For this report, 7 crystals that contain indium were studied. Their Young's modulus and bulk modulus, as calculated with PET-OMAD-S in UPET, are shown in the table. Calculations of this kind say nothing about whether all of these crystals can be made, and a few of them are known only on paper.

| crystal | structure | Young's modulus (GPa) | bulk modulus (GPa) |
|---|---|---|---|
| NbIn3N4 | Pm-3m | 207.6 | 192.2 |
| AlIn2As2P | I-4m2 | 75.6 | 61.6 |
| AlGaIn3Sb5 | Cm | 58.5 | 45.6 |
| LiInSn | half-Heusler | 45.3 | 38.3 |
| AlIn2Bi2P | I-4m2 | 51.2 | 44.4 |
| In4B2AsP5 | Pm | 106.2 | 80.5 |
| Al2GaIn2As4P | Cm | 80.8 | 62.7 |

If the crystals are ranked by bulk modulus, they stand in the same order as when they are ranked by Young's modulus, without any exception.